# Calculated band gap and mean nearest-neighbour distance of crystals that contain scandium

Here we collect calculated band gap and mean nearest-neighbour distance for 9 crystals that contain scandium. The calculations used PBE and were run in the unnamed plane-wave code.

| crystal | band gap (eV) | mean nearest-neighbour distance (Å) |
|---|---|---|
| ScZnSi (P-6m2) | 0.0 | 2.5813 |
| YScCu2 (P4/mmm) | 0.0 | 2.9235 |
| K2LaScNb4O12 (I4/mmm) | 0.0 | 2.1686 |
| ScAlCdO4 (R3m) | 2.1 | 1.9898 |
| CuScO2 (P4/mmm) | 0.0 | 2.0518 |
| ScAsO4 (I4_1/amd) | 3.7 | 1.7849 |
| Sc2AlN3 (P-3m1) | 0.4 | 2.1718 |
| Sc3InN4 (C2/m) | 0.8 | 2.2435 |
| Sc2O3 (C2/m) | 4.1 | 2.0128 |

Crystals with a larger band gap mostly have a smaller mean nearest-neighbour distance, though this is a tendency and not a strict rule. Compare Sc3InN4 with CuScO2. Although Sc3InN4 has the larger band gap (0.8 eV versus 0.0 eV), its mean nearest-neighbour distance of 2.2435 Å is larger than the 2.0518 Å of CuScO2. Of all the crystals listed, YScCu2 has the largest mean nearest-neighbour distance, at 2.9235 Å. The smallest value belongs to ScAsO4, at 1.7849 Å.